Here we look at 18 single layers. Their electron affinity, ionisation energy and band gap, as listed below, are results of calculations with PBE, performed in GPAW. It should be mentioned that the crystal structures were taken from an earlier relaxation with rev-vdW-DF2.

```
crystal    electron affinity (eV)  ionisation energy (eV)  band gap (eV)
PbIF                        4.031                     6.4           2.37
Ge2NCl                      4.301                     5.3           0.99
WS2                         3.749                     5.7           1.94
Ge2PBr                      4.271                     5.5           1.20
PtSnP2Se6                   4.158                     5.1           0.99
ZnPtO2                      5.055                     5.7           0.64
GeC                         2.692                     4.8           2.14
GaSe                        3.834                     5.8           2.01
WSe2                        3.340                     5.0           1.64
ZrSn2Se6                    5.503                     5.7           0.20
CrBr3                       4.621                     6.2           1.62
PbSb2Te4                    4.289                     5.1           0.83
TlAuI4                      5.239                     5.9           0.71
GaTe                        3.815                     5.3           1.51
GeS                         3.303                     4.9           1.64
TiNiCl6                     5.578                     6.9           1.34
ZrSe2                       5.149                     5.5           0.33
MnPtS4                      5.455                     6.1           0.62
```

Among these crystals, the band gap is largest for PbIF and smallest for ZrSn2Se6, with values of 2.37 eV and 0.20 eV respectively. The table suggests an inverse connection between electron affinity and band gap. Crystals with a larger electron affinity usually show a smaller band gap.

Not every crystal fits this picture. For TiNiCl6 the electron affinity is 5.578 eV, which is larger than the 5.055 eV of ZnPtO2, but for ZnPtO2 the band gap is 0.64 eV, and that of TiNiCl6, 1.34 eV, is larger. PbIF and GeS likewise do not follow the pattern. Of the two, PbIF has the larger electron affinity (4.031 eV, compared with 3.303 eV for GeS). Its band gap, however, is larger, with 2.37 eV for PbIF and 1.64 eV for GeS.